Listed in this table are 6 crystals of space group R-3m, together with their effective electron mass, formation energy, volume per atom and minimum direct gap. All values were calculated with r2SCAN+D4 using VASP 6.6.1.

| crystal | electron mass (mₑ) | formation energy (eV/atom) | volume per atom (Å³) | minimum direct gap (eV) |
|---|---|---|---|---|
| Sb2TeSe2 | 0.11 | -0.1958 | 29.01 | 0.610 |
| Bi2Te3 | 0.13 | -0.2698 | 35.29 | 0.737 |
| K4SeS | 0.36 | -1.2748 | 35.48 | 2.653 |
| AgHF2 | 0.57 | -1.4020 | 13.72 | 1.921 |
| KN3 | 1.05 | -0.2386 | 19.91 | 4.974 |
| LiN3 | 1.58 | -0.2565 | 10.67 | 4.526 |

Crystals with a larger volume per atom tend, on the whole, to have a smaller effective electron mass. An exception is found in K4SeS and Sb2TeSe2. The volume per atom of K4SeS is larger (35.48 Å³ against 29.01 Å³), but its effective electron mass, at 0.36 mₑ, is larger than that of Sb2TeSe2, at 0.11 mₑ. The largest volume per atom in the table belongs to K4SeS (35.48 Å³). The smallest is that of LiN3 (10.67 Å³).